**Crystals that contain nickel: densities of states near the Fermi level**

Values of densities of states near the Fermi level for 7 crystals that contain nickel are given below. They were computed with FLEUR using PBE. All structures had been relaxed beforehand using r2SCAN. The mean atomic mass is not a calculated result. It follows from the chemical formula.

```
crystal	structure	mean atomic mass (u)	DOS within 0.2 eV of the Fermi level (states/eV per atom)
Zr2Ni	I4/mcm	80	1.055
Ta2Ni	I4/mcm	140	0.976
Hf2Ni	I4/mcm	139	0.945
ZrNi	Cmcm	75	0.668
AlNi	CsCl type	43	0.411
NiB	Pnma	35	0.397
NiSi	Pnma	43	0.279
```

- Of all entries, Zr2Ni has the highest density of states near the Fermi level, at 1.055 states/eV per atom, and NiSi the lowest, at 0.279 states/eV per atom.
- Density of states near the Fermi level and mean atomic mass tend to rise together across the table.
- One exception: density of states near the Fermi level is 1.055 states/eV per atom for Zr2Ni and 0.976 states/eV per atom for Ta2Ni, while mean atomic mass is 80 u for Zr2Ni and 140 u for Ta2Ni, so the mean atomic mass of Zr2Ni is lower despite its higher density of states near the Fermi level.